# The defect formation energy, outward shift of the neighbours and maximum shift of a host atom of point defects in crystals that contain tellurium

UPET was used with PET-OMat-S+D3(BJ) to calculate the defect formation energy, outward shift of the neighbours and maximum shift of a host atom of 12 point defects in crystals that contain tellurium. The table gives the results.

```
crystal,crystal structure,defect,defect formation energy (eV),mean outward shift of neighbours (Å),max. shift of a host atom (Å)
CdHg3Te4,P-43m,"Te vacancy, cell of 31 atoms",1.8,-0.495,0.9
Bi2Sb2Te5S,C2/m,"Te vacancy (next to 4 Bi and 2 Sb), cell of 29 atoms",1.7,-0.247,0.4
BiSb3Te6,–,"Te vacancy (site 4 of 6), sheet, cell of 19 atoms",2.0,-0.214,0.5
Cd6TeSe2S3,Cm,"S vacancy (site 1 of 3), cell of 35 atoms",2.7,-0.201,0.8
MnBi2Te4,–,"Mn-on-Bi antisite, sheet, cell of 28 atoms",0.2,-0.197,0.3
BiSb3Te4Se2,Cm,"Se vacancy (next to 1 Bi and 5 Sb), cell of 29 atoms",2.0,-0.131,0.2
Sb2TeSe2,R3m,"Sb-on-Te antisite, +2% biaxial strain in the (0001) plane, cell of 35 atoms",0.5,-0.106,0.1
Bi4Te3S3,Cm,"S vacancy (site 2 of 3), cell of 29 atoms",2.4,-0.056,0.4
BiSbTe2Se,R3m,"Sb vacancy (site 1 of 2), cell of 29 atoms",1.7,-0.053,0.2
Sb4Te5Se,C2/m,"Sb vacancy (next to 2 Se and 4 Te), cell of 29 atoms",1.4,-0.033,0.2
WTeSe,P-6m2,"Se-on-Te antisite, cell of 24 atoms",-0.7,-0.029,0.0
Mo2TeSeS2,P3m1,"Se-on-Te antisite, cell of 24 atoms",-0.9,-0.021,0.0
```

7 crystals in the table contain selenium. Their mean maximum shift of a host atom is 0.2 Å. The others average 0.5 Å. Where the outward shift of the neighbours is larger, the maximum shift of a host atom is mostly smaller. The S vacancy in Cd6TeSe2S3 is an exception. Its outward shift of the neighbours is larger than that of the Te vacancy in Bi2Sb2Te5S, −0.201 Å against −0.247 Å. Yet its maximum shift of a host atom is larger, 0.8 Å against 0.4 Å. Each defect is neutral. Its energy assumes that atoms go to or come from the pure elements.